The distance to the site's neighbours, density of states near the Fermi level and substitution energy in this table were calculated for 11 point defects in crystals that contain niobium with PBE. The calculations were run in VASP.

```
crystal,crystal structure,defect,mean distance to neighbours (Å),DOS within 0.4 eV of the Fermi level (states/eV per atom),substitution energy (eV)
NbN,NiAs type,"Ta-doped, cell of 36 atoms",2.20,0.2,0.2
BaCaNb2O6,P4mm,"Sr-doped, cell of 40 atoms",2.79,0.3,-0.4
Ta2NbC3,Immm,"Ti-doped, cell of 30 atoms",2.22,0.3,-0.9
HfNb3C4,R-3m,"Ti-doped, cell of 32 atoms",2.24,0.3,0.3
Nb3AlCN3,Pmm2,"P-doped, cell of 32 atoms",2.40,0.4,1.5
Zr2NbN3,P-3m1,"F-doped, cell of 24 atoms",2.46,0.4,0.5
Nb4PC2S,P-6m2,"O-doped, +2.4% biaxial strain in the (0001) plane, cell of 32 atoms",2.44,0.4,-1.0
SrNbRu2Si2,P4mm,"Zr-doped, cell of 24 atoms",2.91,0.8,-1.4
NbAl2Ni,I-4m2,"Zn-doped, cell of 36 atoms",2.74,0.8,0.6
Nb3W,Fm-3m,"Ta-doped, cell of 32 atoms",2.87,1.1,0.2
Nb3Ga,Pm-3n,"Pb-doped, cell of 32 atoms",3.00,1.2,1.3
```

As a rule, though with some exceptions, the crystals with the higher densities of states near the Fermi level also have the larger distances to the site's neighbours. For P-doped Nb3AlCN3 (density of states near the Fermi level 0.4 states/eV per atom, distance to the site's neighbours 2.40 Å) and Sr-doped BaCaNb2O6 (density of states near the Fermi level 0.3 states/eV per atom, distance to the site's neighbours 2.79 Å), the tendency fails: the higher density of states near the Fermi level belongs to P-doped Nb3AlCN3, yet its distance to the site's neighbours is smaller. For the 4 crystals in the table that contain carbon, the mean distance to the site's neighbours comes to 2.33 Å. The remaining crystals have a mean of 2.71 Å. All defects here are neutral. Their energies refer to atoms exchanged with the pure elements.